# Surface energy and mean nearest-neighbour distance of films that contain indium

The table below lists the surface energy and mean nearest-neighbour distance of 13 films that contain indium, calculated with MACE-MPA-0+D3(BJ) in MACE.

```
crystal           crystal structure    film  surface energy (J/m²)  mean nearest-neighbour distance (Å)
AlGaInAs3(11-20)               P3m1   6.3 Å                    0.8                                 2.47
Al4InSb4P(100)                  I-4   9.6 Å                    0.9                                 2.57
Ga2InAs2P(100)                 Imm2   6.1 Å                    0.8                                 2.43
InSb(110)               zinc blende  18.2 Å                    0.6                                 2.82
In5SbAs2P2(100)               I-4m2   8.6 Å                    0.6                                 2.60
In2O3(0001)                    R-3c   9.7 Å                    1.4                                 2.10
GaIn2P3(11-20)                 P3m1   4.1 Å                    0.7                                 2.41
AlInCdO4(11-20)                 R3m   8.4 Å                    1.1                                 1.98
Y2Sc2InN5(110)                 I4mm   9.4 Å                    1.4                                 2.22
Al2GaIn2As5(010)                 Cm   4.1 Å                    0.7                                 2.47
AlInAs2(11-20)                  R3m   4.2 Å                    0.7                                 2.48
InCuSeS(010)                     Cc  12.2 Å                    0.6                                 2.36
In2Ag3BiO6(010)                C2/m  15.3 Å                    0.9                                 2.12
```

The smallest mean nearest-neighbour distance is obtained for AlInCdO4(11-20) (1.98 Å) and the largest mean nearest-neighbour distance for InSb(110) (2.82 Å). Mean nearest-neighbour distance and surface energy run roughly against each other: the crystals with a larger mean nearest-neighbour distance mostly have a lower surface energy. A counterexample is given by Al4InSb4P(100) and InCuSeS(010). Although Al4InSb4P(100) has the larger mean nearest-neighbour distance (2.57 Å against 2.36 Å), a higher surface energy is obtained for it (0.9 J/m² against 0.6 J/m²).